For 6 crystals of three elements, Fermi velocity, volume per atom and density of states near the Fermi level were calculated with PBE in SIESTA 5.4.2. The table sums up what came out. Unlike the other columns, mean atomic mass follows from the chemical formula alone.

```
crystal           mean atomic mass (u)  mean Fermi velocity (×10⁵ m/s)  volume per atom (Å³)  DOS within 0.2 eV of the Fermi level (states/eV per atom)
BSi2N (Pmm2)                     20.25                           8.109                11.185                                                        0.2
Cu2AgSn (F-43m)                  88.42                          11.669                16.360                                                        0.2
In2TeN (R-3m)                    92.81                           6.868                21.505                                                        0.4
TiMoN2 (R-3m)                    42.96                           5.259                 9.905                                                        0.6
Ti2AlCu (P4/mmm)                 46.57                           2.690                15.243                                                        0.9
FeAuSe2 (R3m)                   102.69                           2.032                24.339                                                        1.0
```

Sorting by mean atomic mass mostly sorts by volume per atom as well: crystals with a higher mean atomic mass generally show a larger volume per atom. TiMoN2 and BSi2N are a case where it does not hold. TiMoN2 has 42.96 u for mean atomic mass and BSi2N has 20.25 u, yet the volume per atom of TiMoN2 is smaller, at 9.905 Å³ against 11.185 Å³. FeAuSe2 comes out on top for volume per atom with 24.339 Å³, while TiMoN2 sits at the bottom with 9.905 Å³.

One thing to remember: with PBE, volumes are usually a bit larger than measured, and densities a bit lower.